# Net spin moment per atom, density and effective electron mass in a set of crystals that contain oxygen

Using the unnamed code with PBEsol, the net spin moment per atom, density and effective electron mass of 6 crystals that contain oxygen were calculated, and they are listed in the following table.

```
crystal   structure  net moment per atom (μB)  density (g/cm³)  electron mass (mₑ)
NbVMn2O7         Cm                       0.9              4.3                2.01
MnWO4          P2/c                       0.8              7.5                1.60
NaMnPO4        Pnma                       0.7              3.5                1.15
Li6MnO4      P6_3mc                       0.5              2.6                1.03
Y2Mn2O7       Fd-3m                       0.5              5.6                0.86
MgCoGeO4       Imma                       0.0              5.1                0.51
```

As a tendency, the net spin moment per atom increases with the effective electron mass, so crystals with a larger effective electron mass mostly show a larger net spin moment per atom. Among these crystals, the effective electron mass is largest for NbVMn2O7 (2.01 mₑ) and smallest for MgCoGeO4 (0.51 mₑ). Some of the crystals considered here exist only on paper, and the calculations do not show whether all of them can be made.